## Calculated Poisson's ratio, elastic constant C13 and lattice parameter a of crystals of space group R-3

Each of the 15 crystals of space group R-3 below is given with its Poisson's ratio, elastic constant C13 and lattice parameter a. These were calculated with rigid-ion Morse in LAMMPS.

| crystal | Poisson's ratio | C13 (GPa) | a (Å) |
|---|---|---|---|
| GeSn3O8 | 0.277 | 131.04 | 7.00 |
| BaSnO3 | 0.309 | 59.85 | 5.63 |
| CaSnO3 | 0.297 | 88.32 | 5.47 |
| Sc2O3 | 0.271 | 89.98 | 5.41 |
| Li8GeO6 | 0.368 | 96.93 | 5.41 |
| ZrNiO3 | 0.323 | 98.98 | 5.35 |
| ZrZnO3 | 0.354 | 84.35 | 5.35 |
| Ba2Zr2Ge3O12 | 0.339 | 95.26 | 5.29 |
| MgSnO3 | 0.301 | 84.26 | 5.28 |
| MgTiO3 | 0.293 | 81.59 | 5.10 |
| MgGeO3 | 0.291 | 89.96 | 4.96 |
| ZnGeO3 | 0.300 | 88.72 | 4.94 |
| MgSiO3 | 0.322 | 81.87 | 4.82 |
| ZnSiO3 | 0.321 | 83.58 | 4.80 |
| Al2O3 | 0.285 | 108.20 | 4.79 |

The Poisson's ratio is highest for Li8GeO6 (0.368) and lowest for Sc2O3 (0.271). No clear link between elastic constant C13 and Poisson's ratio appears in these data. Of these crystals, 3 contain zirconium. Their mean Poisson's ratio is 0.339, against 0.303 for the others. Along MgSiO3 0.322, MgGeO3 0.291, MgSnO3 0.301, one element is replaced by the next one down its group. The Poisson's ratio does not move the same way each time.